The effective electron mass, band gap and effective hole mass of selected crystals that contain yttrium, as calculated

What follows is a table of effective electron mass, band gap and effective hole mass for 12 crystals that contain yttrium, computed with the unnamed plane-wave code at the r2SCAN+rVV10 level. The mean atomic mass is included for reference and comes from the formula, not from the calculations.

```
crystal      structure  electron mass (mₑ)  mean atomic mass (u)  band gap (eV)  hole mass (mₑ)
YTaO4             P2_1                 1.4                 55.64            3.6           1.934
Y2TaNbO8            P1                 1.5                 48.30            3.2           1.857
YNbO4             P2_1                 1.5                 40.97            3.0           1.736
LaYGa2O6         I-42m                 0.7                 46.33            4.1           0.863
RbY2CuS4          Cmcm                 0.7                 56.88            1.2           0.746
Y3BiSe2O4         Amm2                 0.9                 69.76            2.2           0.676
Y3GaInN5           R3m                 0.5                 52.13            1.6           0.676
YSc3AlN5           R3m                 0.3                 32.08            0.4           0.405
Y5Sc3In4N12      I-4m2                 0.3                 50.28            0.9           0.368
YSc4GaN6          Cmmm                 0.3                 35.21            0.6           0.364
Y7ScIn4N12      I4/mmm                 0.1                 53.94            0.6           0.361
LuYNi2Sb2        P-4m2                 0.7                104.13            0.3           0.222
```

The effective hole mass is largest for YTaO4, with 1.934 mₑ, and smallest for LuYNi2Sb2, with 0.222 mₑ. A larger band gap mostly goes together with a larger effective hole mass in this set, with some exceptions. Set against Y2TaNbO8, LaYGa2O6 breaks the pattern: with 4.1 eV its band gap is larger than the 3.2 eV of Y2TaNbO8, but with 0.863 mₑ its effective hole mass is smaller than the 1.857 mₑ of Y2TaNbO8. Splitting the table into the 5 crystals that contain oxygen and all others gives mean effective hole masses of 1.413 mₑ and 0.449 mₑ, respectively.